## Density of states near the Fermi level and Fermi velocity of elemental crystals

For 18 elemental crystals, the density of states near the Fermi level and Fermi velocity were calculated with revPBE. The program used was FLEUR MaX-R8.1. The table below shows the results. The structures used here are not relaxed with the same method. They were relaxed earlier with PBE.

| crystal | structure | DOS within 0.2 eV of the Fermi level (states/eV per atom) | mean Fermi velocity (×10⁵ m/s) |
|---|---|---|---|
| Al | fcc | 0.410 | 14.3 |
| Au | bcc | 0.291 | 13.8 |
| Ag | bcc | 0.287 | 13.7 |
| Ag | hcp | 0.291 | 13.2 |
| Bi | P4/nmm | 0.604 | 12.9 |
| Si | I4_1/amd | 0.355 | 12.6 |
| Mo | bcc | 0.625 | 7.8 |
| Ir | fcc | 0.965 | 7.6 |
| Ru | hcp | 0.815 | 6.7 |
| Nb | bcc | 1.535 | 5.5 |
| W | fcc | 1.298 | 4.6 |
| Nb | hcp | 1.399 | 4.6 |
| Fe | fcc | 1.426 | 3.8 |
| Hf | hcp | 0.784 | 3.7 |
| Ru | bcc | 2.047 | 3.5 |
| Ti | fcc | 1.726 | 3.3 |
| Zr | hcp | 1.005 | 2.9 |
| Ni | fcc | 1.658 | 2.9 |

The highest density of states near the Fermi level in the table belongs to Ru (bcc) (2.047 states/eV per atom), and the lowest to Ag (bcc) (0.287 states/eV per atom). When the crystals are compared by density of states near the Fermi level, those with a higher density of states near the Fermi level mostly have a lower Fermi velocity. Compare Nb (bcc) and Hf. Nb (bcc) has the higher density of states near the Fermi level, 1.535 states/eV per atom against 0.784 states/eV per atom. Its Fermi velocity, however, is higher: 5.5 ×10⁵ m/s against 3.7 ×10⁵ m/s. A further exception is Fe compared with Zr. The density of states near the Fermi level of Fe is higher (1.426 states/eV per atom versus 1.005 states/eV per atom), while its Fermi velocity is higher (3.8 ×10⁵ m/s versus 2.9 ×10⁵ m/s).